### Crystals of three elements: static permittivity, density and minimum optical phonon frequency

The following 9 crystals of three elements were calculated with r2SCAN+D3(BJ)-ATM in the unnamed plane-wave code, and the table reports their static permittivity, density and minimum optical phonon frequency.

```json
[
  {"crystal": "MgGeO3", "structure": "R-3", "static relative permittivity": 10.1, "density (g/cm³)": 5.0, "min. optical phonon at Γ (cm⁻¹)": 206.18},
  {"crystal": "SiSeS", "structure": "P3m1", "static relative permittivity": 11.9, "density (g/cm³)": 3.8, "min. optical phonon at Γ (cm⁻¹)": 181.76},
  {"crystal": "MgTiO3", "structure": "P4mm", "static relative permittivity": 12.8, "density (g/cm³)": 3.3, "min. optical phonon at Γ (cm⁻¹)": 104.00},
  {"crystal": "MgSiAs2", "structure": "I-42d", "static relative permittivity": 10.7, "density (g/cm³)": 3.6, "min. optical phonon at Γ (cm⁻¹)": 84.43},
  {"crystal": "Li4AsH", "structure": "I4_1/a", "static relative permittivity": 20.3, "density (g/cm³)": 2.0, "min. optical phonon at Γ (cm⁻¹)": 80.30},
  {"crystal": "MgZn3O4", "structure": "P3m1", "static relative permittivity": 7.9, "density (g/cm³)": 5.0, "min. optical phonon at Γ (cm⁻¹)": 73.78},
  {"crystal": "MgZn3S4", "structure": "P3m1", "static relative permittivity": 7.9, "density (g/cm³)": 3.6, "min. optical phonon at Γ (cm⁻¹)": 51.94},
  {"crystal": "MgZn3Se4", "structure": "P3m1", "static relative permittivity": 8.6, "density (g/cm³)": 4.8, "min. optical phonon at Γ (cm⁻¹)": 39.83},
  {"crystal": "HfGeO4", "structure": "F-43m", "static relative permittivity": 3.9, "density (g/cm³)": 3.5, "min. optical phonon at Γ (cm⁻¹)": -32.37}
]
```

In general, the minimum optical phonon frequency rises with the static permittivity, though not in every case. The trend does not hold for Li4AsH and MgGeO3. Although the static permittivity of Li4AsH is higher (20.3 compared with 10.1), its minimum optical phonon frequency of 80.30 cm⁻¹ is lower than the 206.18 cm⁻¹ of MgGeO3. Replacing one element by the next one down its group lowers the minimum optical phonon frequency at each step: MgZn3O4 73.78 cm⁻¹, MgZn3S4 51.94 cm⁻¹, MgZn3Se4 39.83 cm⁻¹. The minimum optical phonon frequencies range from −32.37 cm⁻¹ for HfGeO4 to 206.18 cm⁻¹ for MgGeO3.

In the table of phonon frequencies, negative values denote imaginary frequencies. Where these appear, the structure is not stable in the form given.